## Data for point defects in crystals that contain germanium: calculated distance to the site's neighbours and change in volume per atom

The following data cover 11 point defects in crystals that contain germanium. For each, the table gives the distance to the site's neighbours and change in volume per atom, calculated with PBE in VASP 6.6.1.

```
crystal      crystal structure                                                                defect  mean distance to neighbours (Å)  change in volume (%)
Si7GeC8                   P3m1                                                               14.3% P                           1.8592                −0.612
Li4GeS3O                Cmc2_1                                            Ga-doped, cell of 36 atoms                           1.8892                −0.234
Si8GeC7                     Pm                                                               14.3% B                           2.0127                 2.530
Si3Ge2                     R3m                                                               5.56% B                           2.0974                −3.058
Si3Ge2Sn2C3               P3m1                                            Sb-doped, cell of 30 atoms                           2.2255                 0.675
SiGe2C3                     Cm                                            Sb-doped, cell of 36 atoms                           2.2342                 1.862
EuZn2Ge2                P4/nmm                                                              12.5% Cu                           2.5425                −1.323
Si3Ge4Sn                  Amm2     Sb-doped, −2% biaxial strain in the (001) plane, cell of 32 atoms                           2.6309                 0.417
PtIrSiGe                    Pm                       25% Zn, −1.5% biaxial strain in the (001) plane                           2.6886                −0.285
SiGe2Sn3                  P3m1                                            Sb-doped, cell of 24 atoms                           2.8404                 3.393
GeTe                       R3m  As-doped, +1.6% biaxial strain in the (0001) plane, cell of 32 atoms                           2.8708                −1.865
```

Among these crystals the change in volume per atom is largest for Sb-doped SiGe2Sn3 and smallest for Si3Ge2 with 5.56% B, with values of 3.393 % and −3.058 %. Knowing the change in volume per atom of a crystal here tells one little about its distance to the site's neighbours. Of the crystals listed, 3 contain tin. Their mean change in volume per atom is 1.495 %, while that of the others is −0.373 %.